## Substitution energy, change in volume per atom and distance to the site's neighbours of indium-doped crystals: calculated values

Listed below are 7 indium-doped crystals with their substitution energy, change in volume per atom and distance to the site's neighbours. These are calculated values, obtained with HSE06 in the unnamed code.

| crystal | crystal structure | defect | substitution energy (eV) | change in volume (%) | mean distance to neighbours (Å) |
|---|---|---|---|---|---|
| NiSi2 | fluorite | In-doped, cell of 48 atoms | 5.3 | 4.55 | 2.63 |
| CoSi2 | fluorite | In-doped, cell of 48 atoms | 3.7 | 3.16 | 2.62 |
| Al | I4/mmm | In-doped, cell of 36 atoms | 0.7 | 1.71 | 2.93 |
| Ta5Si3 | I4/mcm | In-doped, cell of 32 atoms | 2.0 | 1.66 | 2.85 |
| Ag | fcc | In-doped, cell of 27 atoms | −0.3 | 0.96 | 2.95 |
| Zr3SiGe2N8 | Imm2 | In-doped, cell of 28 atoms | 6.0 | 0.59 | 2.24 |
| ZrN | rock salt | In-doped, cell of 32 atoms | 5.3 | 0.48 | 2.28 |

Crystals with a larger distance to the site's neighbours tend, on the whole, to have a lower substitution energy. An exception can be seen in In-doped NiSi2, whose distance to the site's neighbours (2.63 Å) is larger than that of In-doped CoSi2 (2.62 Å), while its substitution energy (5.3 eV) is higher than that of In-doped CoSi2 (3.7 eV). The distance to the site's neighbours ranges from 2.24 Å for In-doped Zr3SiGe2N8 to 2.95 Å for In-doped Ag. I have treated the defects as neutral, and the energies are stated relative to the pure elements, with which atoms are exchanged.